**Crystals that contain palladium: density, elastic constant C13 and elastic constant C33**

We run PET-MAD-S 1.6 calculations in UPET on 8 crystals that contain palladium and collect their density, elastic constant C13 and elastic constant C33 in the table below.

\begin{tabular}{lrrr}
\hline
crystal & density (g/cm³) & C13 (GPa) & C33 (GPa) \\
\hline
CdPd2 (P6\_3/mmc) & 10.500 & 92 & 180.9 \\
Pd4SiSn3 (R3) & 9.408 & 74 & 153.5 \\
NbPd (P4/nmm) & 9.983 & 135 & 242.6 \\
Ti3Pd2 (I4/mmm) & 7.383 & 112 & 154.8 \\
Ta3Pd2 (I4/mmm) & 15.002 & 143 & 237.3 \\
Ag3Au2Pd3 (P4mm) & 13.046 & 110 & 155.5 \\
V3ZnCu3Pd (P4mm) & 8.304 & 129 & 189.5 \\
Ag2Au2PdSb (P-4m2) & 10.979 & 87 & 116.2 \\
\hline
\end{tabular}

Of all these crystals, Ag2Au2PdSb shows the lowest elastic constant C33 at 116.2 GPa, while NbPd reaches 242.6 GPa, the highest elastic constant C33 here. The table shows a clear tendency. Crystals whose elastic constant C33 is higher mostly have an elastic constant C13 that is higher too. CdPd2 breaks this: its elastic constant C33 is 180.9 GPa against 154.8 GPa for Ti3Pd2, so it has the higher elastic constant C33, yet its elastic constant C13 of 92 GPa is lower than the 112 GPa of Ti3Pd2. The elastic constant C33 doesn't separate Pd4SiSn3 from Ag3Au2Pd3 (153.5 GPa against 155.5 GPa), but the elastic constant C13 does: 74 GPa against 110 GPa.